Calculated density of states near the Fermi level and work function of films that contain silicon

Below are density of states near the Fermi level and work function of 9 films that contain silicon, all computed with rev-vdW-DF2 in VASP. The structures used here were relaxed with PBEsol in advance.

```
crystal,crystal structure,film,DOS within 0.2 eV of the Fermi level (states/eV per atom),work function (eV)
LaMnSi(100),P4/nmm,10.0 Å,0.815,3.110
TiSi(110),rock salt,10.7 Å,0.795,4.656
HfSi(100),Pnma,10.2 Å,0.556,3.154
Co2NiSi6(11-20),P-3m1,7.5 Å,0.531,5.190
Co2CuAgSi4(010),–,"11 Å, Ag at the surface",0.457,3.934
PdPtSiGe(100),Pmn2_1,5.4 Å,0.455,4.845
CoPtSi4(11-20),R-3m,7.7 Å,0.416,5.217
CoNiSi4(11-20),R-3m,9.4 Å,0.392,5.158
Fe5Os2Si7(110),–,"14 Å, Os at the surface",0.376,4.980
```

The density of states near the Fermi level is mostly lower where the work function is larger. Compare Co2NiSi6(11-20) with PdPtSiGe(100). With 5.190 eV, Co2NiSi6(11-20) has the larger work function (against 4.845 eV), yet its density of states near the Fermi level of 0.531 states/eV per atom is higher than the 0.455 states/eV per atom of PdPtSiGe(100).

CoPtSi4(11-20) likewise runs against the trend. Its work function of 5.217 eV is larger than the 4.980 eV of Fe5Os2Si7(110), while its density of states near the Fermi level of 0.416 states/eV per atom is higher than the 0.376 states/eV per atom of Fe5Os2Si7(110). The work function is largest for CoPtSi4(11-20), at 5.217 eV, and smallest for LaMnSi(100), at 3.110 eV. The work function of LaMnSi(100) (3.110 eV) is close to that of HfSi(100) (3.154 eV). Their densities of states near the Fermi level, 0.815 states/eV per atom and 0.556 states/eV per atom, are not.